**The mean nearest-neighbour distance, work function and density of states near the Fermi level of films with (010) faces**

The table lists the mean nearest-neighbour distance, work function and density of states near the Fermi level of 10 films with (010) faces. All values were calculated with PBEsol in VASP 6.6.1.

| crystal | crystal structure | film | mean nearest-neighbour distance (Å) | work function (eV) | DOS within 0.2 eV of the Fermi level (states/eV per atom) |
|---|---|---|---|---|---|
| ZrTe(010) | Pnma | 7.5 Å | 2.802 | 3.813 | 0.67 |
| CoCuSi2(010) | Pmc2_1 | 5.6 Å | 2.304 | 4.146 | 0.64 |
| MoP2(010) | Cmc2_1 | 22.3 Å | 2.265 | 4.841 | 0.22 |
| Ni2SiGe(010) | Pmc2_1 | 17.0 Å | 2.284 | 4.417 | 0.42 |
| Zr2Hf3N5(010) | Immm | 4.5 Å | 2.205 | 2.793 | 0.42 |
| Ta2WMo2(010) | Fmmm | 6.9 Å | 2.702 | 4.838 | 0.97 |
| NiCu5(010) | C2/m | 3.8 Å | 2.424 | 4.707 | 0.57 |
| Hf2NiCu(010) | Amm2 | 4.8 Å | 2.549 | 3.811 | 0.95 |
| HfNi(010) | Cmcm | 19.4 Å | 2.602 | 3.937 | 0.73 |
| W3MoSi8(010) | Cmmm | 7.8 Å | 2.535 | 4.528 | 0.66 |

Crystals with a higher density of states near the Fermi level mostly have a larger mean nearest-neighbour distance as well. There are exceptions. Hf2NiCu(010) does not fit the pattern when set beside ZrTe(010). Its density of states near the Fermi level is higher (0.95 states/eV per atom against 0.67 states/eV per atom). Its mean nearest-neighbour distance is smaller (2.549 Å against 2.802 Å). The mean nearest-neighbour distance is largest for ZrTe(010), with 2.802 Å. It is smallest for Zr2Hf3N5(010), with 2.205 Å.